For 8 point defects in crystals that contain selenium, change in volume per atom, substitution energy and distance to the site's neighbours were calculated with rev-vdW-DF2 using VASP. The results are listed below.

| crystal | crystal structure | defect | change in volume (%) | substitution energy (eV) | mean distance to neighbours (Å) |
|---|---|---|---|---|---|
| GeSnSe4 | P2/m | P-doped, cell of 24 atoms | -3.675 | 1.32 | 2.54 |
| PdPtSe3S | P2_1 | Cl-doped, cell of 24 atoms | -3.033 | 0.36 | 2.62 |
| WTeSe | P-6m2 | As-doped, cell of 24 atoms | -0.917 | 1.24 | 2.56 |
| MoTeSe | P-3m1 | Br-doped, +1.2% biaxial strain in the (0001) plane, cell of 24 atoms | -0.550 | 0.34 | 2.65 |
| PtMoTeSe3 | P3m1 | I-doped, cell of 24 atoms | -0.410 | 0.35 | 2.76 |
| NbSe2 | P-6m2 | As-doped, cell of 36 atoms | -0.313 | 1.56 | 2.59 |
| PtSnSe4 | P2/m | Zr-doped, cell of 24 atoms | 0.426 | -2.21 | 2.71 |
| Mo2TeSe3 | P3m1 | In-doped, cell of 24 atoms | 2.629 | 3.62 | 2.85 |

Crystals with a larger change in volume per atom mostly have a larger distance to the site's neighbours as well. The tendency does not hold for As-doped NbSe2 and Br-doped MoTeSe. With change in volume per atom values of -0.313 % and -0.550 %, the distance to the site's neighbours of As-doped NbSe2 is smaller: 2.59 Å against 2.65 Å.

Values of distance to the site's neighbours range from 2.54 Å for P-doped GeSnSe4 to 2.85 Å for In-doped Mo2TeSe3. Mean distance to the site's neighbours is 2.75 Å for the 3 crystals that contain molybdenum and 2.60 Å for the rest.